Results for crystals that contain manganese: shear modulus and Poisson's ratio

What follows is a table of 7 crystals that contain manganese together with their shear modulus and Poisson's ratio, each value calculated with PET-OMat-S in UPET.

```
crystal	structure	shear modulus (GPa)	Poisson's ratio
MgMn6InC2	Fm-3m	64.55	0.26
Mn3Si	Cu3Au type	68.29	0.23
CaMnF6	Fm-3m	26.35	0.31
MnFe3Pd2Pt2	Pmmm	53.55	0.31
K5NaMnCl8	Immm	8.80	0.27
MnNi2	I4/mmm	61.43	0.30
Mn3Ge	Cu3Au type	69.46	0.32
```

In this table, Poisson's ratio and shear modulus show no clear relation to each other. Among all entries, Mn3Ge shows the highest Poisson's ratio and Mn3Si the lowest Poisson's ratio, with values of 0.32 and 0.23 respectively.